Calculated effective electron mass and band gap of crystals that contain selenium

Below are 14 crystals that contain selenium. For each one, GPAW calculations at the PBE level give the effective electron mass and band gap shown. A separate r2SCAN relaxation fixed the crystal structures before this step. Measured band gaps are usually larger than those that PBE gives.

```
crystal      structure  electron mass (mₑ)  band gap (eV)
Pb6SeS5          P-6m2                0.29            1.3
P2Se5             Fdd2                0.56            0.6
Zn4CdSe4S         Imm2                0.10            1.2
Tl3AsSe3           R3m                0.33            0.7
SnSeS               Cc                0.33            1.6
Mg6Se5S             Cm                0.20            2.6
MgPbSe2         P6_3mc                0.71            1.3
Mg3Zn3Se5S          Cm                0.14            1.7
Ga2Se3            Pnma                0.18            1.3
Zn2Cd3HgSe6         Cm                0.05            0.4
Pb6TeSe3S2          P2                0.18            0.5
Cd6SeS5           P3m1                0.11            0.8
HfSnTe2Se2          C2                0.56            0.4
Mg3TeSe2        P6_3mc                0.18            1.6
```

The effective electron mass ranges from 0.05 mₑ for Zn2Cd3HgSe6 up to 0.71 mₑ for MgPbSe2. This set of crystals shows no clear link between effective electron mass and band gap. Split the table into the 3 crystals that contain cadmium and the rest. The mean effective electron mass is 0.09 mₑ in the first group and 0.33 mₑ in the second.